## Crystals of three elements: calculated density of states near the Fermi level and Fermi velocity

The following table gives calculated values of density of states near the Fermi level and Fermi velocity for 12 crystals of three elements. The calculations were carried out in CP2K 2026.2 at the optB88-vdW level. The geometries entering the calculations had been obtained earlier by relaxation with r2SCAN. No calculation was needed for the mean atomic mass, which is obtained directly from the chemical formula.

```
crystal     structure  DOS within 0.2 eV of the Fermi level (states/eV per atom)  mean atomic mass (u)  mean Fermi velocity (×10⁵ m/s)
Cu2HN             R3m                                                      0.150                  35.5                           2.056
MgIr2Si       Heusler                                                      0.463                 109.2                           3.100
La2GaIn        P4/mmm                                                      0.607                 115.6                           3.161
AlCuRu2       Heusler                                                      1.201                  73.2                           3.592
Ti2CN            R-3m                                                      0.343                  30.4                           5.802
TiNbC2         P4/mmm                                                      0.332                  41.2                           6.218
SrCuO2         P4/mmm                                                      0.174                  45.8                           6.911
ZrTiN2         P4/mmm                                                      0.426                  41.8                           7.124
CdSnAs2          R-3m                                                      0.579                  95.2                           7.275
Nb2CN          P4/mmm                                                      0.445                  53.0                           7.748
Zr2CN            R-3m                                                      0.257                  52.1                           8.063
HgPtSi   half-Heusler                                                      0.462                 141.3                           8.378
```

- Crystals with a higher density of states near the Fermi level tend to have a higher mean atomic mass as well, although the trend is not strict.
- Not all crystals follow the trend, as AlCuRu2 and HgPtSi show. The density of states near the Fermi level is higher for AlCuRu2 (1.201 states/eV per atom versus 0.462 states/eV per atom), but the mean atomic mass of AlCuRu2, 73.2 u, is lower than that of HgPtSi, 141.3 u.
- The density of states near the Fermi level of AlCuRu2, 1.201 states/eV per atom, is the highest in the set, whereas that of Cu2HN, 0.150 states/eV per atom, is the lowest.